This table holds calculated density of states near the Fermi level and work function for 10 films that contain tantalum. The method was AM05, and the program was SIESTA 5.4.2. Relaxation of the structures was done earlier, with PBEsol.

| crystal | crystal structure | film | DOS within 0.2 eV of the Fermi level (states/eV per atom) | work function (eV) |
|---|---|---|---|---|
| TiTaC2(110) | P4/mmm | 6.6 Å | 0.243 | 3.48 |
| HfTa4C5(100) | C2/m | 18.2 Å | 0.325 | 4.16 |
| TaN(10-10) | NiAs type | 7.7 Å | 0.394 | 3.39 |
| TiTaSi3Ge(100) | C2 | 4.2 Å | 0.443 | 4.20 |
| TaWMoSi6(001) | – | 10 Å, Ta at the surface | 0.444 | 4.59 |
| Ta2AsP(11-20) | P-6m2 | 5.0 Å | 0.547 | 4.31 |
| Ta3W2C5(11-20) | – | 8 Å, W at the surface | 0.576 | 4.11 |
| TaGe2(0001) | P6_222 | 11.2 Å | 0.702 | 4.21 |
| Ta2WSi6(001) | C222 | 6.5 Å | 0.772 | 3.92 |
| Ta2WMo2(100) | C2/m | 6.5 Å | 1.160 | 3.56 |

In these data, density of states near the Fermi level does not follow work function in any clear way. Work function ranges from 3.39 eV for TaN(10-10) to 4.59 eV for TaWMoSi6(001).